Using UPET 0.3.1 at the PET-MAD-S 1.6+D3(BJ) level, the Poisson's ratio and shear modulus were obtained for 11 crystals that contain arsenic. They are listed below.

| crystal | Poisson's ratio | shear modulus (GPa) |
|---|---|---|
| Ga3In2As5 (C2) | 0.2626 | 34.6 |
| Al2Ga2InAs5 (Cm) | 0.2614 | 37.2 |
| CaAlAsO (P6_3mc) | 0.2399 | 48.0 |
| In3AsP2 (Cm) | 0.3048 | 28.6 |
| Ga4SbAsP2 (I-4) | 0.2423 | 42.5 |
| Al4GaAs5 (Cm) | 0.2582 | 40.1 |
| AlGaIn2As4 (Pmm2) | 0.2829 | 31.8 |
| GaAs (wurtzite) | 0.2443 | 40.8 |
| Ta2Nb4AsP5 (Imm2) | 0.2524 | 101.1 |
| Al4SbAs3 (R3m) | 0.2661 | 36.0 |
| Ga3In2SbAs4 (I-4m2) | 0.2768 | 30.7 |

Crystals with a higher shear modulus mostly have a lower Poisson's ratio. The tendency does not hold for Ta2Nb4AsP5 and Ga4SbAsP2. Although Ta2Nb4AsP5 has the higher shear modulus of the two (101.1 GPa, 42.5 GPa), its Poisson's ratio of 0.2524 is higher than the 0.2423 of Ga4SbAsP2. The extremes of Poisson's ratio are In3AsP2 with 0.3048 and CaAlAsO with 0.2399. For the 5 crystals that contain indium, the mean Poisson's ratio is 0.2777. The remaining crystals give 0.2505.

Calculations of this kind do not show whether all of these crystals can be made, and some exist only on paper.